### Data: Young's modulus, transverse speed of sound and elastic constant C12 of crystals that contain zirconium

Below are Young's modulus, transverse speed of sound and elastic constant C12 for 14 crystals that contain zirconium. The values were computed with r2SCAN, using the unnamed code.

```
crystal	structure	Young's modulus (GPa)	transverse speed of sound (km/s)	C12 (GPa)
ZrTaC2	P-3m1	497.2	4.49	140.6
ZrCo2	cubic Laves	247.8	3.32	150.0
ZrN	NiAs type	383.3	4.59	147.6
ZrHfAsC	P4/mmm	269.6	3.50	132.1
ZrC	rock salt	413.3	5.13	109.3
ZrMoSi2	R-3m	142.8	3.03	93.2
ZrHfSe4	I-4m2	75.8	2.26	33.1
Zr2InC	P6_3/mmc	217.9	3.59	65.8
ZrNbSi2	R-3m	155.1	3.29	76.6
ZrHf3N4	P-6m2	422.3	3.75	151.2
Zr2HfTiN4	I-4m2	415.6	4.44	119.5
ZrGeO4	I-4m2	159.7	3.40	109.4
KLaZr2O6	Fm-3m	237.3	4.18	84.0
ZrTaGe2	R-3m	172.9	2.71	76.5
```

The table shows a tendency toward a higher Young's modulus in crystals with a higher elastic constant C12. One exception: ZrCo2, with elastic constant C12 150.0 GPa, has a Young's modulus of 247.8 GPa, while Zr2HfTiN4, with elastic constant C12 119.5 GPa, has 415.6 GPa. So ZrCo2 has the higher elastic constant C12 but its Young's modulus is lower. ZrMoSi2 and Zr2InC form another exception: ZrMoSi2 has the higher elastic constant C12 (93.2 GPa against 65.8 GPa), yet its Young's modulus is lower (142.8 GPa against 217.9 GPa).